Mean nearest-neighbour distance and density across crystals of space group P4mm

Here we have 12 crystals of space group P4mm, and the table gives their mean nearest-neighbour distance and density as we calculate them with r2SCAN in VASP 6.6.1. The mean atomic mass in the table doesn't come from the calculations. We get it straight from the formula.

```
crystal      mean nearest-neighbour distance (Å)  density (g/cm³)  mean atomic mass (u)
KNbO3                                     2.0943              4.6                    36
BaCu2AsP                                  2.4971              5.2                    74
Mg3Pb3Se4S2                               2.7079              6.0                    90
Sc2GaInN4                                 2.1658              6.0                    41
In2SbAs                                   2.8100              6.7                   107
Cd3Pb3Se4S2                               2.7805              7.2                   112
BaSrTaSnO6                                2.1946              7.3                    62
Al6Ni2PtRh3                               2.5412              8.4                    65
TiNb2CoCu6                                2.4958              8.5                    67
TiTaNb2Cu4                                2.6207              9.4                    84
Ru4AsP                                    2.2997             10.0                    85
TiTaCo3Ru3                                2.5738             11.4                    89
```

The table shows a clear tendency. Crystals whose mean nearest-neighbour distance is larger mostly have a mean atomic mass that is higher too. Not every pair follows it. Al6Ni2PtRh3 has a mean nearest-neighbour distance of 2.5412 Å and Ru4AsP one of 2.2997 Å, but the mean atomic mass of Al6Ni2PtRh3 is 65 u, which is lower than the 85 u of Ru4AsP. The mean nearest-neighbour distance runs from 2.0943 Å for KNbO3 up to 2.8100 Å for In2SbAs.

These calculations do not tell us whether all of these crystals can be made, and some of them exist only on paper.